Point defects in crystals that contain carbon: distance to the site's neighbours and change in volume per atom

Scope: 10 point defects in crystals that contain carbon. Quantities: distance to the site's neighbours and change in volume per atom. All were calculated with PET-OMAD-S in UPET 0.3.1.

```
crystal      crystal structure                                        defect  mean distance to neighbours (Å)  change in volume (%)
Ta4Nb4CN3                 P3m1                    Sb-doped, cell of 48 atoms                            2.680                  1.13
Si2Ge3C                   P3m1                                      16.7% Al                            2.441                 −0.21
Zr3HfCN3                  P3m1                                       8.33% O                            2.420                  0.05
HfC                     I4/mmm  25% N, +1% biaxial strain in the (001) plane                            2.315                 −0.76
NbC                  rock salt                                        3.7% N                            2.293                 −0.09
Ti3Ta3Si2C4               P3m1                    Hf-doped, cell of 48 atoms                            2.252                  0.51
Nb2W3C2N3                 P3m1                     O-doped, cell of 40 atoms                            2.239                 −0.06
Ta2WMoC4                  Amm2                     N-doped, cell of 24 atoms                            2.221                 −0.49
Nb3W3C5                     Cm                                      11.1% Sc                            2.207                  0.83
WSiC2                   P6_3mc                    Sb-doped, cell of 32 atoms                            2.090                  2.59
```

In this table the distance to the site's neighbours and the change in volume per atom show no clear relation. The distance to the site's neighbours of Sb-doped Ta4Nb4CN3 is the largest in the set (2.680 Å). The distance to the site's neighbours of Sb-doped WSiC2 is the smallest (2.090 Å). The 4 crystals that contain tungsten have a mean distance to the site's neighbours of 2.189 Å. The others average 2.400 Å.